The table below lists the band gap, ionisation energy and electron affinity of 7 films that contain tin, as calculated with PBE+rVV10L in VASP. The structural parameters on which these values rest were obtained in an earlier relaxation with PBE.

| crystal | crystal structure | film | band gap (eV) | ionisation energy (eV) | electron affinity (eV) |
|---|---|---|---|---|---|
| SnPb4Te2Se3(11-20) | R3m | 8.9 Å | 0.93 | 4.74 | 3.8 |
| Ge2Sn3C(11-20) | P3m1 | 4.1 Å | 0.42 | 4.50 | 4.1 |
| SnS(010) | Pnma | 6.0 Å | 0.86 | 5.18 | 4.3 |
| TiSnS4(110) | Imma | 5.1 Å | 0.87 | 6.07 | 5.2 |
| SnGeSiC(11-20) | P3m1 | 7.5 Å | 0.15 | 4.59 | 4.4 |
| SnO2(100) | Pbcn | 7.2 Å | 1.17 | 7.94 | 6.8 |
| HfSnO4(001) | P2/c | 10.6 Å | 2.12 | 5.96 | 3.8 |

A tendency can be seen for the ionisation energy to be higher in those crystals whose band gap is larger. An exception is SnPb4Te2Se3(11-20) compared with SnS(010): its band gap is larger, 0.93 eV against 0.86 eV, yet its ionisation energy, 4.74 eV, is lower than the 5.18 eV of SnS(010). The largest band gap in the table belongs to HfSnO4(001) (2.12 eV), the smallest to SnGeSiC(11-20) (0.15 eV).